Exercise: formation energy, shear modulus, elastic constant C13 and Debye temperature for a set of crystals of four elements

Consider the following 13 crystals of four elements. Their formation energy, shear modulus, elastic constant C13 and Debye temperature were calculated using SevenNet at the SevenNet-l3i5 level, and the results are given in the table.

| crystal | structure | formation energy (eV/atom) | shear modulus (GPa) | C13 (GPa) | elastic Debye temperature (K) |
|---|---|---|---|---|---|
| AlGaIn2Sb4 | P-4m2 | -0.13 | 14.78 | 27.6 | 177 |
| K2TaNbS6 | P4/mmm | -0.96 | 31.85 | 38.8 | 334 |
| MgZnCdS3 | P3m1 | -0.94 | 18.95 | 40.0 | 271 |
| Ca2ZrHfO6 | P4/mmm | -3.15 | 85.40 | 72.6 | 554 |
| In2CdSnO6 | P-6m2 | -1.30 | 27.14 | 78.0 | 284 |
| BaSrHf2O6 | P4/mmm | -3.38 | 96.66 | 79.3 | 478 |
| CaSc2TiO6 | R3 | -3.29 | 66.89 | 93.2 | 613 |
| Sc2AlGaO6 | P-6m2 | -2.97 | 85.61 | 136.7 | 670 |
| Zr2NbCN2 | I4mm | -1.23 | 123.12 | 142.6 | 598 |
| Al3NiIrRu | P4mm | -0.79 | 59.64 | 156.1 | 364 |
| Hf2NbAlN4 | I-4m2 | -1.30 | 86.22 | 158.5 | 441 |
| AlGaFePd | P4mm | -0.52 | 56.29 | 185.3 | 374 |
| CoNiPtRu3 | P4mm | 0.13 | 72.31 | 197.8 | 336 |

Crystals with a higher formation energy tend, on the whole, to have a lower Debye temperature. Compare AlGaFePd with In2CdSnO6. The formation energy of AlGaFePd is higher (-0.52 eV/atom against -1.30 eV/atom), while its Debye temperature is higher (374 K against 284 K).

No crystal in the table exceeds the formation energy of CoNiPtRu3, which is 0.13 eV/atom, and none falls below that of BaSrHf2O6, which is -3.38 eV/atom. If we group together the 5 crystals that contain oxygen, their formation energies average -2.82 eV/atom. The other crystals average -0.72 eV/atom.

We cannot tell from such calculations whether every crystal here can be made, and some are known only on paper.